The following table gathers 10 point defects in crystals that contain tantalum, together with their maximum atomic spin moment and gap between filled and empty levels as calculated at the PBEsol level in CP2K 2026.2. Before these calculations, all structures were relaxed with a different method, PBE.

| crystal | crystal structure | defect | max. spin moment of an atom (μB) | gap between filled and empty levels (eV) |
|---|---|---|---|---|
| TaCrO4 | Cmmm | Hf-doped, −3% biaxial strain in the (001) plane, cell of 24 atoms | 2.806 | 0.0 |
| TaCu3Se4 | P-43m | Cu-on-Ta antisite, cell of 32 atoms | 0.290 | 0.0 |
| TaNO | P2_1/c | C-doped, cell of 24 atoms | 0.426 | 0.0 |
| Li2TaNbO6 | R3 | Ta vacancy, cell of 39 atoms | 1.029 | 0.0 |
| Lu2TaNbO8 | P2 | Ta-on-Lu antisite (site 1 of 2), cell of 24 atoms | 0.684 | 0.0 |
| YTaO4 | P2/c | Y vacancy, cell of 23 atoms | 0.557 | 0.1 |
| TaInSi2O8 | I-4m2 | Ti-doped, cell of 48 atoms | 0.928 | 0.2 |
| Sr4TaAlO8 | C2/m | 12.5% N | 0.846 | 0.6 |
| TaNbO5 | P2_1/m | P-doped, cell of 28 atoms | 0.894 | 0.7 |
| TaNbAl2N4O2 | P1 | 6.25% C | 0.727 | 1.1 |

For this set of crystals, the maximum atomic spin moment neither rises nor falls in any recognisable way with the gap between filled and empty levels.